# Calculated density and lattice parameter a for crystals of space group P2_1/c that contain bismuth

We calculated the density and lattice parameter a of 12 crystals of space group P2_1/c that contain bismuth with MACE-MPA-0, using MACE. The results are shown in the table below. The mean atomic mass is given for reference. It follows from the formula and is not something the calculations produce.

```
crystal    density (g/cm³)  a (Å)  mean atomic mass (u)
IrBi2               13.230   7.06                203.39
RhBi2               11.367   7.07                173.62
PdBi                11.982   5.72                157.70
Bi2O3                8.979   5.99                 93.19
Ba2Bi2O5             7.072   7.66                 85.85
BaBiO3               7.618   6.26                 78.86
Ba2TaBiO6            7.784   8.79                 76.06
Sr2Bi2O5             6.801   7.45                 74.80
SrBiO3               7.155   6.01                 68.92
Sr2TaBiO6            7.200   8.78                 66.12
Ca2Bi2O5             6.249   7.44                 64.23
CaBiO3               6.643   5.81                 59.41
```

- The lattice parameter a spans a range from 5.72 Å for PdBi up to 8.79 Å for Ba2TaBiO6. These are the smallest and largest values in the table.
- It is natural to ask whether the density and the lattice parameter a are linked. For the crystals in this table, there is no clear sign that they are.
- A simple series shows a clear trend. In CaBiO3 5.81 Å, SrBiO3 6.01 Å, BaBiO3 6.26 Å, one element is replaced by the next one down its group, and each replacement raises the lattice parameter a.